Calculated electron affinity, ionisation energy and minimum direct gap across films with (100) faces

This table gives the electron affinity, ionisation energy and minimum direct gap of 12 films with (100) faces. Every value was computed with HSE06@PBE using GPAW. Prior to these calculations, PBE was used to relax the structures.

```
crystal	crystal structure	film	electron affinity (eV)	ionisation energy (eV)	minimum direct gap (eV)
KAlF4(100)	I-4m2	7.3 Å	2.4	10.93	8.578
ZrO2(100)	–	7 Å, O at the surface	3.2	8.65	5.581
LiGeBO4(100)	I-4	6.8 Å	3.4	8.48	5.121
AlGaO3(100)	C2/m	5.2 Å	4.1	8.05	4.030
MgSiO3(100)	C2/m	15.6 Å	3.0	7.96	4.955
Na5I2Cl3(100)	C2/m	12.3 Å	2.7	7.32	4.623
Zn3SO2(100)	Imm2	5.2 Å	3.9	7.20	3.403
Cd2SnF6(100)	I4/mmm	4.0 Å	3.8	6.86	3.987
GaAlN2(100)	Pmn2_1	7.9 Å	3.2	6.61	3.365
AlGa2As3(100)	Imm2	4.1 Å	3.3	5.78	2.522
GaInTeSe(100)	C2	8.4 Å	3.9	5.21	1.608
Si3Ge(100)	P2/m	19.2 Å, H-capped	3.6	4.95	1.496
```

- KAlF4(100) has the largest minimum direct gap in the table, at 8.578 eV, and Si3Ge(100) the smallest, at 1.496 eV.
- Ionisation energy and minimum direct gap tend to rise together here: where the ionisation energy is higher, the minimum direct gap is usually larger too.
- Consider AlGaO3(100) and MgSiO3(100). Although the ionisation energy of AlGaO3(100) is higher (8.05 eV against 7.96 eV), its minimum direct gap is smaller: 4.030 eV against 4.955 eV.